Table of formation energy, maximum zone-centre phonon frequency without LO shift and volume per atom for crystals that contain boron

The table below lists the formation energy, maximum zone-centre phonon frequency without LO shift and volume per atom of 16 crystals that contain boron, calculated with PET-OMat-S in UPET.

```
crystal           formation energy (eV/atom)  max. phonon at Γ, no LO shift (cm⁻¹)  volume per atom (Å³)
In4BSb5 (R3m)                           0.16                                501.17                  32.8
ScTaB2 (Pmn2_1)                        -0.65                                692.32                  12.1
InAgB2C2 (P-3m1)                        0.36                                980.88                  11.4
AlBSbN (Pmm2)                           0.01                                888.23                  15.0
ScCo3B2 (P6/mmm)                       -0.54                                669.63                  10.2
MnCoB2 (Amm2)                          -0.40                                703.07                   8.0
LiHgB2C2 (P-3m1)                        0.00                                779.82                  10.6
NbSn2B (R3m)                            0.21                                436.35                  19.4
Y2GaBN4 (P3m1)                         -0.64                               1225.08                  14.1
VBC2 (P3m1)                             0.43                                841.66                   9.1
CoPtB2 (P2_1/m)                        -0.10                                765.01                   9.4
InBSbAs (R3m)                           0.16                                655.84                  22.1
Fe2CoNiB2 (Pma2)                       -0.26                                529.80                   8.9
YSc2B3N6 (C2)                          -1.09                               1650.53                  13.3
CuRuBC (Amm2)                           0.45                                834.66                   9.2
AlGa2BAs4 (R3m)                        -0.14                                613.47                  21.2
```

YSc2B3N6 has the highest maximum zone-centre phonon frequency without LO shift in the table, at 1650.53 cm⁻¹, and NbSn2B the lowest, at 436.35 cm⁻¹. The volume per atom and the maximum zone-centre phonon frequency without LO shift vary largely independently of each other across the table. The 3 crystals that contain nitrogen have a mean maximum zone-centre phonon frequency without LO shift of 1254.61 cm⁻¹, the others one of 692.59 cm⁻¹.